**Surface energy and mean nearest-neighbour distance computed for a set of films that contain oxygen**

Computed values of the surface energy and mean nearest-neighbour distance are given for 10 films that contain oxygen. We used MACE-MPA-0 within MACE.

| crystal | crystal structure | film | surface energy (J/m²) | mean nearest-neighbour distance (Å) |
|---|---|---|---|---|
| Ti2O(11-20) | CdI2 type | 4.5 Å | 1.792 | 2.006 |
| IrRuO4(100) | P-42_1m | 8.9 Å | 1.607 | 1.948 |
| Li2AlGaO4(010) | C2/m | 5.8 Å | 1.539 | 1.879 |
| AlCuO2(11-20) | P6_3/mmc | 4.3 Å | 1.378 | 1.817 |
| Ti2O3(10-11) | R-3c | 4.2 Å | 1.230 | 1.880 |
| LaScO3(100) | Pnma | 11.5 Å | 1.035 | 2.132 |
| Ta2O5(010) | Cmmm | 12.9 Å | 0.693 | 1.944 |
| ZnO(001) | rock salt | 8.5 Å | 0.678 | 2.163 |
| SrCO3(001) | Pnma | 4.3 Å | 0.644 | 1.535 |
| ZrGeO4(010) | P2_1/m | 3.7 Å | 0.506 | 1.825 |

The surface energy spans from 0.506 J/m² for ZrGeO4(010) to 1.792 J/m² for Ti2O(11-20). Knowing the mean nearest-neighbour distance of a crystal here does not indicate its surface energy in any clear way. A similar mean nearest-neighbour distance does not imply a similar surface energy here. AlCuO2(11-20) and ZrGeO4(010) have mean nearest-neighbour distances of 1.817 Å and 1.825 Å but surface energies of 1.378 J/m² and 0.506 J/m².